**Computed minimum direct gaps, crystals that contain strontium**

Calculations with LAK in VASP gave the minimum direct gaps shown below for 7 crystals that contain strontium. Structural relaxation was done separately, with PBEsol, prior to these calculations. The mean atomic mass is not a calculated result. It follows from the chemical formula.

```
crystal    structure  minimum direct gap (eV)  mean atomic mass (u)
Sr2HfTiO6       I4/m                     3.42                 49.76
BaSrBrN          R3m                     1.85                 79.72
SrTi2PbO6      Fm-3m                     2.55                 48.65
Sr2TiSnO6      Fm-3m                     3.80                 43.78
SrF2        fluorite                     7.49                 41.87
Sr2ZrSnO6     P4/mmm                     4.22                 48.12
SrZrO3          Imma                     4.46                 45.37
```

The minimum direct gap is largest for SrF2, at 7.49 eV, and smallest for BaSrBrN, at 1.85 eV. Most crystals with a higher mean atomic mass show a smaller minimum direct gap. One exception is Sr2HfTiO6 against SrTi2PbO6: Sr2HfTiO6 has the higher mean atomic mass (49.76 u against 48.65 u), yet its minimum direct gap is larger (3.42 eV against 2.55 eV).